Distance to the site's neighbours and change in volume per atom of phosphorus-doped crystals

This table covers 13 phosphorus-doped crystals. It shows the distance to the site's neighbours and change in volume per atom of each. The values were computed with PET-OMat-S, using UPET 0.3.1.

```
crystal    crystal structure                     defect  mean distance to neighbours (Å)  change in volume (%)
Pb3SeS2                 P2/m  P-doped, cell of 24 atoms                            2.927                  -1.4
La4Se3O4                Amm2  P-doped, cell of 33 atoms                            3.346                  -0.7
Al3Ga4As7                R3m  P-doped, cell of 42 atoms                            2.413                  -0.6
PbSnS2                  R-3m  P-doped, cell of 28 atoms                            2.877                  -0.5
Ge                   diamond  P-doped, cell of 32 atoms                            2.456                  -0.4
RbCa2AsSe              I-4m2  P-doped, cell of 25 atoms                            2.750                   0.0
NbSiC2                   R3m  P-doped, cell of 28 atoms                            2.362                   2.7
GaInN2                    Cm  P-doped, cell of 36 atoms                            2.340                   3.4
MgZn3O4                P-4m2  P-doped, cell of 32 atoms                            2.249                   3.5
Nb2O5                   C2/c  P-doped, cell of 28 atoms                            1.679                   3.7
TiN                rock salt  P-doped, cell of 32 atoms                            2.310                   3.8
AlN                 wurtzite  P-doped, cell of 36 atoms                            2.211                   4.1
MgBi2O6             P4_2/mnm  P-doped, cell of 36 atoms                            1.505                  11.0
```

The change in volume per atom mostly falls as the distance to the site's neighbours grows. A few crystals may break this pattern. P-doped RbCa2AsSe and P-doped Al3Ga4As7 go against this tendency. P-doped RbCa2AsSe has the larger distance to the site's neighbours, 2.750 Å against 2.413 Å. Yet its change in volume per atom is larger, 0.0 % against -0.6 %. P-doped La4Se3O4 has the largest distance to the site's neighbours in the table, at 3.346 Å. P-doped MgBi2O6 has the smallest, at 1.505 Å. 3 crystals contain selenium. Their mean distance to the site's neighbours is 3.008 Å. The mean for the others is 2.240 Å.